Results for films that contain platinum: surface energy and mean nearest-neighbour distance

Listed below are the surface energy and mean nearest-neighbour distance of 9 films that contain platinum, each computed at the PET-OMat-S level with UPET 0.3.1.

```
crystal          crystal structure    film  surface energy (J/m²)  mean nearest-neighbour distance (Å)
PtTeSe(11-20)                 P3m1   5.9 Å                  0.659                                 2.53
PdPtSi2(100)                Pmn2_1   5.4 Å                  1.292                                 2.41
Cu4Ag3Pt(11-20)                R3m   4.1 Å                  1.300                                 2.58
Pt2SiGe(010)                Pmc2_1  18.2 Å                  1.495                                 2.43
FePt3(111)              Cu3Au type   6.7 Å                  1.634                                 2.71
ZrPtGe(110)           half-Heusler   8.7 Å                  1.757                                 2.61
TiPtSi(010)                   Pnma   5.7 Å                  2.091                                 2.46
Fe3Pt(311)              Cu3Au type   5.5 Å                  2.224                                 2.55
Fe2Co2NiPt(010)               Amm2   5.5 Å                  2.327                                 2.49
```

The surface energy ranged from 0.659 J/m² for PtTeSe(11-20) to 2.327 J/m² for Fe2Co2NiPt(010). The data gave no indication that the surface energy and the mean nearest-neighbour distance were related. The 3 crystals that contain iron had a mean surface energy of 2.062 J/m², compared with 1.432 J/m² for the remainder.